Below are 10 crystals of space group Cmm2 that contain oxygen with their formation energy, net spin moment per atom and volume per atom. All values were calculated in VASP at the PBE+U level.

| crystal | formation energy (eV/atom) | net moment per atom (μB) | volume per atom (Å³) |
|---|---|---|---|
| TiV4Pb5O15 | -2.241 | 0.00 | 14.4 |
| SrYV3O7 | -2.800 | 0.00 | 15.1 |
| Nb2VCoO8 | -2.579 | 0.00 | 11.5 |
| Ta2CoPb3O9 | -2.322 | 0.20 | 13.8 |
| BaYFe3O7 | -2.411 | 0.42 | 15.3 |
| CaLaFe3O7 | -2.409 | 0.42 | 14.6 |
| SrGdAl3O7 | -3.556 | 0.58 | 13.5 |
| Ba2CaMn3O9 | -2.399 | 0.61 | 12.6 |
| BaYCr3O7 | -2.539 | 0.75 | 14.7 |
| LaCr3CdO7 | -2.172 | 0.75 | 14.2 |

The formation energy does not follow the net spin moment per atom in any obvious way across these crystals. Taking only the 3 crystals that contain vanadium gives a mean net spin moment per atom of 0.00 μB. All other entries give 0.53 μB.